Band gap and electron affinity of sheets that contain chlorine

Below are the calculated band gap and electron affinity of 11 sheets that contain chlorine. The calculations used r2SCAN as implemented in VASP. All crystals were first relaxed with PBE+D3(BJ), and the calculations were then performed on the relaxed structures.

```
crystal,form,band gap (eV),electron affinity (eV)
VClO,single layer,0.166,5.43
VCl3,2 layers,0.553,5.99
ZrTiN2Cl2,2 layers,1.362,5.55
ZrNCl,single layer,2.196,4.75
MnPbI2Cl2,2 layers,2.899,3.54
NaBiCl4,2 layers,3.146,4.70
LiGaCl4,3 layers,3.804,4.35
CdCl2,4 layers,4.256,4.07
MgCdCl4,single layer,4.921,3.38
AlClO,3 layers,6.679,1.56
MgCl2,single layer,7.005,1.63
```

Crystals with a larger band gap tend to have a smaller electron affinity, though not in every case. The tendency does not hold for LiGaCl4 and MnPbI2Cl2. Although the band gap of LiGaCl4 is larger (3.804 eV compared with 2.899 eV), its electron affinity of 4.35 eV is larger than the 3.54 eV of MnPbI2Cl2.